Band gap, longitudinal speed of sound, Poisson's ratio and Young's modulus of crystals that contain potassium

The band gap, longitudinal speed of sound, Poisson's ratio and Young's modulus of 11 crystals that contain potassium fill the table below. None of these numbers is measured. VASP 6.6.1 computes them all with PBEsol.

```
crystal,band gap (eV),longitudinal speed of sound (km/s),Poisson's ratio,Young's modulus (GPa)
CsKMg2F6 (Fm-3m),6.697,5.7,0.2468,110.2
K2NaInF6 (Fm-3m),5.382,4.6,0.2738,57.9
KCl (CsCl type),4.947,4.0,0.2738,30.0
KBr (rock salt),4.329,3.1,0.2766,20.8
KN3 (R-3m),4.320,3.8,0.3805,13.0
KC (Immm),3.215,4.3,0.3404,19.8
KC (I4_1/acd),3.200,4.4,0.3177,22.7
KHgS (C2/m),0.981,2.9,0.3448,28.4
K2InAgCl6 (Fm-3m),0.754,3.8,0.3742,25.1
KSnPBr2 (P-6m2),0.000,3.2,0.3643,22.1
KFeF3 (cubic perovskite),0.000,5.7,0.3362,78.7
```

Sort the crystals by band gap, and their Poisson's ratios mostly run the other way. Compare KN3 with KFeF3. The band gap is larger for KN3, 4.320 eV against 0.000 eV, and still the Poisson's ratio of KN3 is higher: 0.3805 against 0.3362. The band gap barely separates KBr (4.329 eV) from KN3 (4.320 eV). The Poisson's ratio does, with 0.2766 against 0.3805.

Measured band gaps are usually larger than those that PBEsol predicts. These calculations do not show whether all of these crystals can actually be made, and some of them exist only on paper.